# Maximum atomic spin moment and maximum gap near the Fermi level of point defects in crystals that contain oxygen

The maximum atomic spin moment and maximum gap near the Fermi level shown below for 12 point defects in crystals that contain oxygen were calculated with vdW-DF-C09, with every run done in SIESTA 5.4.2. All calculations start from structures previously relaxed with r2SCAN.

```
crystal    crystal structure                        defect  max. spin moment of an atom (μB)  max. gap near the Fermi level (eV)
MnGeO3                   R-3    Au-doped, cell of 40 atoms                               4.5                                 1.0
LuYTa2O8                  P2    Ti-doped, cell of 24 atoms                               0.1                                 3.6
LiNbO3                   R3c    Cr-doped, cell of 40 atoms                               0.9                                 1.8
SrWO4                 I4_1/a     P-doped, cell of 24 atoms                               0.6                                 1.7
LaYO3                    R32    Ba-doped, cell of 30 atoms                               0.1                                 3.8
HfTi2GeO8                 P3                       4.17% N                               0.7                                 2.6
CaMgC2O6                 R-3    Al-doped, cell of 40 atoms                               0.3                                 4.4
ZrHf3O8                 Amm2    Nb-doped, cell of 24 atoms                               0.8                                 3.3
K2MoO4                  C2/m    Ba-doped, cell of 28 atoms                               0.6                                 3.5
MgZnO2                  R-3m  Zn vacancy, cell of 31 atoms                               0.3                                 2.6
Na2MgC2O6                R-3    Hg-doped, cell of 44 atoms                               0.4                                 2.4
CaTiGeO5                C2/c    Ga-doped, cell of 32 atoms                               0.3                                 2.7
```

At the two ends of the maximum gap near the Fermi level range stand Al-doped CaMgC2O6, at the top with 4.4 eV, and Au-doped MnGeO3, at the bottom with 1.0 eV. On the whole, the larger the maximum atomic spin moment, the smaller the maximum gap near the Fermi level. Compare Nb-doped ZrHf3O8 and Hg-doped Na2MgC2O6. The maximum atomic spin moment of Nb-doped ZrHf3O8 (0.8 μB) is larger than that of Hg-doped Na2MgC2O6 (0.4 μB), but the maximum gap near the Fermi level of Nb-doped ZrHf3O8 (3.3 eV) is larger than that of Hg-doped Na2MgC2O6 (2.4 eV). Among the crystals that contain germanium, 3 in number, the mean maximum gap near the Fermi level is 2.1 eV, against 3.0 eV among the others.